For this exercise we computed the mean nearest-neighbour distance and surface energy of 10 films with (11-20) faces with Stillinger-Weber, using LAMMPS, and collected the results in the following table.

| crystal | crystal structure | film | mean nearest-neighbour distance (Å) | surface energy (J/m²) |
|---|---|---|---|---|
| CdTe(11-20) | wurtzite | 7.0 Å | 2.8173 | 0.6 |
| HgSe(11-20) | wurtzite | 6.6 Å | 2.6342 | 0.5 |
| Cd2SeS(11-20) | R3m | 8.6 Å | 2.5491 | 0.8 |
| Cd5Se2S3(11-20) | R3m | 8.5 Å | 2.5438 | 0.9 |
| Zn2TeSe(11-20) | R3m | 8.4 Å | 2.5067 | 0.8 |
| ZnCdSe2(11-20) | P3m1 | 6.2 Å | 2.4934 | 0.8 |
| Zn3Se2S(11-20) | P3m1 | 8.0 Å | 2.4031 | 1.0 |
| Zn2SeS(11-20) | R3m | 7.9 Å | 2.3800 | 1.0 |
| Zn3SeS2(11-20) | R3m | 7.7 Å | 2.3628 | 1.1 |
| GaN(11-20) | wurtzite | 14.3 Å | 1.9536 | 2.4 |

Crystals with a higher surface energy tend to have a smaller mean nearest-neighbour distance. Not every pair follows the trend. Compare Cd5Se2S3(11-20) and ZnCdSe2(11-20): the surface energy is 0.9 J/m² for Cd5Se2S3(11-20) and 0.8 J/m² for ZnCdSe2(11-20), while the mean nearest-neighbour distance is 2.5438 Å and 2.4934 Å, so here the mean nearest-neighbour distance is larger for the crystal whose surface energy is higher. The surface energy ranges from 0.5 J/m² for HgSe(11-20) up to 2.4 J/m² for GaN(11-20).